Calculated net spin moment per atom and work function of films with (11-20) faces

For 11 films with (11-20) faces, the net spin moment per atom and work function were calculated with LDA. The calculations were performed with SIESTA, and the results are collected in the table. The geometries were not relaxed in these calculations but had been optimized earlier with PBEsol.

\begin{tabular}{lrrrr}
\hline
crystal & crystal structure & film & net moment per atom (μB) & work function (eV) \\
\hline
CoPt(11-20) & R-3m & 5.3 Å & 1.13 & 5.1 \\
Mn2Co2SiGe(11-20) & P-6m2 & 6.0 Å & 1.03 & 4.9 \\
CoPd(11-20) & R-3m & 9.2 Å & 1.06 & 4.6 \\
CoNi(11-20) & R-3m & 4.9 Å & 1.21 & 4.5 \\
CoRh(11-20) & WC type & 9.2 Å & 1.20 & 4.5 \\
FePd(11-20) & R-3m & 9.3 Å & 1.61 & 4.5 \\
CoAg(11-20) & WC type & 6.7 Å & 0.83 & 4.4 \\
FeCoNi(11-20) & P3m1 & 4.9 Å & 1.68 & 4.3 \\
NaCrS2(11-20) & P-3m1 & 5.3 Å & 0.46 & 4.0 \\
CaMn2Sb2(11-20) & P-3m1 & 6.3 Å & 1.19 & 3.8 \\
HfVN2(11-20) & P-6m2 & 3.6 Å & 0.33 & 2.7 \\
\hline
\end{tabular}

With 5.1 eV, CoPt(11-20) has the largest work function of all crystals in the table, whereas the work function of HfVN2(11-20) is smallest, at 2.7 eV. Within this set, the net spin moments per atom and work functions show no evident correlation. The 7 crystals that contain cobalt have a mean work function of 4.6 eV, whereas the mean for the remaining crystals is 3.8 eV.